The rows hold 14 crystals of three elements. Their density and volume per atom are calculated values, obtained with PBE in VASP 6.6.1. The mean atomic masses need no calculation. The formulas fix them.

```
crystal            density (g/cm³)  volume per atom (Å³)  mean atomic mass (u)
Au4Rh5Ru7 (C2)               14.03                  14.9                125.62
PrRh3H (Pm-3m)               10.38                  14.4                 90.13
PrBi3H (Pm-3m)                9.96                  25.6                153.77
CaCu4Bi (F-43m)               8.06                  17.3                 83.87
Al6NiPd5 (P4/mmm)             7.34                  14.2                 62.72
Zn3BiO (P-62m)                6.57                  21.3                 84.22
PbSe2I2 (I4/mmm)              5.92                  34.7                123.79
DyMgF (R3m)                   5.30                  21.5                 68.60
La2Y2O (I4mm)                 5.24                  29.9                 94.33
Cd3Se2S (I-4m2)               5.10                  28.6                 87.87
Sc2GeSe (P4mm)                4.75                  21.1                 60.38
Sr4SbO3 (Pm-3m)               4.48                  24.1                 65.03
LiSnH3 (P6_3/mmc)             4.28                  10.0                 25.73
Mg3TiN3 (P6_3/m)              2.84                  13.6                 23.26
```

The highest density belongs to Au4Rh5Ru7 (14.03 g/cm³), and the lowest density to Mg3TiN3 (2.84 g/cm³). Mean atomic mass and density go together, as a rule. A higher mean atomic mass mostly comes with a higher density. Compare Cd3Se2S with Al6NiPd5. The mean atomic mass is 87.87 u for Cd3Se2S and 62.72 u for Al6NiPd5. The density is 5.10 g/cm³ and 7.34 g/cm³. So Cd3Se2S has the higher mean atomic mass and yet the lower density. Heavier atoms, yet lower density: this holds for Cd3Se2S compared with Al6NiPd5 because its atoms take more room, 28.6 Å³ against 14.2 Å³. Density is mass per atom over volume per atom. La2Y2O and CaCu4Bi are another exception. La2Y2O has the higher mean atomic mass, 94.33 u against 83.87 u. Yet its density is lower, 5.24 g/cm³ against 8.06 g/cm³. Volume per atom decides this case. It is 29.9 Å³ for La2Y2O and 17.3 Å³ for CaCu4Bi. Density is mean atomic mass over that volume, so La2Y2O is less dense despite its heavier atoms. Compare Au4Rh5Ru7 (mean atomic mass 125.62 u, density 14.03 g/cm³) with PbSe2I2 (mean atomic mass 123.79 u, density 5.92 g/cm³). The mean atomic mass is nearly equal, the density is not.